This table covers longitudinal speed of sound, shear modulus and Poisson's ratio for 10 crystals that contain titanium. The numbers come from calculations. They were run in UPET with PET-OMat-S.

| crystal | longitudinal speed of sound (km/s) | shear modulus (GPa) | Poisson's ratio |
|---|---|---|---|
| TiPd3 (Cu3Au type) | 5.283 | 86 | 0.28 |
| TiAlRu6 (Pmm2) | 5.377 | 53 | 0.39 |
| Ti3PtSi4 (Pm) | 5.821 | 54 | 0.33 |
| TiTa2NbO8 (Cmmm) | 6.627 | 88 | 0.31 |
| ZrTiMo2O8 (C222) | 6.793 | 41 | 0.39 |
| Ti3Co2Si3 (Cmcm) | 7.314 | 87 | 0.28 |
| Y3TiN4 (Cmmm) | 7.655 | 126 | 0.20 |
| Zr2Ti3MoN6 (Cm) | 7.960 | 126 | 0.28 |
| TiCrN2 (Imma) | 8.071 | 121 | 0.26 |
| ZrTiC2 (P4/nmm) | 8.662 | 159 | 0.21 |

A higher shear modulus mostly goes with a lower Poisson's ratio. The link is not strict. TiTa2NbO8 and TiPd3 break this trend. TiTa2NbO8 has the higher shear modulus of the two, 88 GPa against 86 GPa. Yet its Poisson's ratio is higher: 0.31 against 0.28. Averages help here. The 3 crystals that contain nitrogen reach a mean shear modulus of 124 GPa. The rest give a mean of 81 GPa.